Table of ionisation energy, band gap and electron affinity for sheets that contain indium

We calculated the ionisation energy, band gap and electron affinity of 11 sheets that contain indium with PBE0@PBE in GPAW, and the table summarizes the results. The crystal structures had been relaxed with PBEsol before these calculations.

| crystal | ionisation energy (eV) | band gap (eV) | electron affinity (eV) |
|---|---|---|---|
| InCl3 | 9.572 | 6.2 | 3.4 |
| InBr3 | 8.519 | 5.0 | 3.6 |
| Ga7InSe8 | 6.709 | 3.5 | 3.2 |
| InI3 | 7.319 | 3.5 | 3.9 |
| Ga5In3Se8 | 6.748 | 3.3 | 3.4 |
| GaIn3Se4 | 6.753 | 3.2 | 3.6 |
| In12TeSe10S | 6.712 | 3.1 | 3.6 |
| NaInI4 | 7.314 | 3.1 | 4.2 |
| GaIn5Te4Se2 | 6.255 | 2.9 | 3.3 |
| GaIn5Te6 | 6.123 | 2.9 | 3.2 |
| GaIn5Te5Se | 6.193 | 2.5 | 3.7 |

InCl3 has the largest band gap in the table (6.2 eV), and GaIn5Te5Se the smallest (2.5 eV). Crystals with a higher ionisation energy mostly have a larger band gap as well, though this is a tendency and not a strict rule. NaInI4 and Ga7InSe8 go against this trend. NaInI4 has the higher ionisation energy of the two (7.314 eV against 6.709 eV), yet its band gap (3.1 eV) is smaller than that of Ga7InSe8 (3.5 eV). Of the crystals in the table, 6 contain gallium. Their mean band gap is 3.0 eV, while the others average 4.2 eV.